Films that contain aluminium and their computed mean nearest-neighbour distance, minimum direct gap and ionisation energy

For 12 films that contain aluminium, we calculated mean nearest-neighbour distance, minimum direct gap and ionisation energy with PBEsol as implemented in the unnamed plane-wave code, and the results are collected below.

| crystal | crystal structure | film | mean nearest-neighbour distance (Å) | minimum direct gap (eV) | ionisation energy (eV) |
|---|---|---|---|---|---|
| AlGaBi2(11-20) | P3m1 | 4.5 Å | 2.7037 | 1.164 | 4.76 |
| Al2InAs2P(100) | I-4m2 | 8.1 Å | 2.4306 | 1.354 | 5.19 |
| AlGa2In2P5(010) | Cm | 7.9 Å | 2.3754 | 1.439 | 5.40 |
| TaAlO4(001) | C2/m | 6.1 Å | 1.8643 | 4.369 | 6.88 |
| AlInAsP(11-20) | R3m | 4.1 Å | 2.3901 | 1.959 | 5.58 |
| NbAlO4(010) | Pbcn | 5.6 Å | 1.7992 | 4.016 | 7.45 |
| AlAgO2(10-10) | P6_3/mmc | 7.5 Å | 1.9269 | 2.171 | 5.19 |
| Sc4AlInN6(010) | C2/m | 14.0 Å | 2.1064 | 0.526 | 3.47 |
| Al2GaInSbAs3(010) | Cm | 8.3 Å | 2.4891 | 1.322 | 5.05 |
| AlGaIn3Sb5(11-20) | R3m | 4.5 Å | 2.6982 | 1.325 | 4.89 |
| Al2Ga3As5(11-20) | R3m | 4.0 Å | 2.3947 | 1.810 | 5.39 |
| ZnAl4As4Se(11-20) | R3m | 6.0 Å | 2.4165 | 0.354 | 5.35 |

At one end of the minimum direct gap range we find TaAlO4(001) with 4.369 eV, and at the other end ZnAl4As4Se(11-20) with 0.354 eV. The minimum direct gap and the ionisation energy move in the same direction for most of these crystals, with a larger minimum direct gap generally meaning a higher ionisation energy.

Look at AlGaIn3Sb5(11-20) and ZnAl4As4Se(11-20) to see that the rule is not strict: AlGaIn3Sb5(11-20) has a larger minimum direct gap (1.325 eV against 0.354 eV), but a lower ionisation energy (4.89 eV against 5.35 eV). AlGa2In2P5(010) and AlAgO2(10-10) form one more exception. Although AlAgO2(10-10) has the larger minimum direct gap (2.171 eV, compared with 1.439 eV for AlGa2In2P5(010)), the ionisation energy of AlAgO2(10-10) is lower, at 5.19 eV against 5.40 eV. A mean minimum direct gap of 3.519 eV holds for the 3 crystals that contain oxygen, while the rest average 1.250 eV.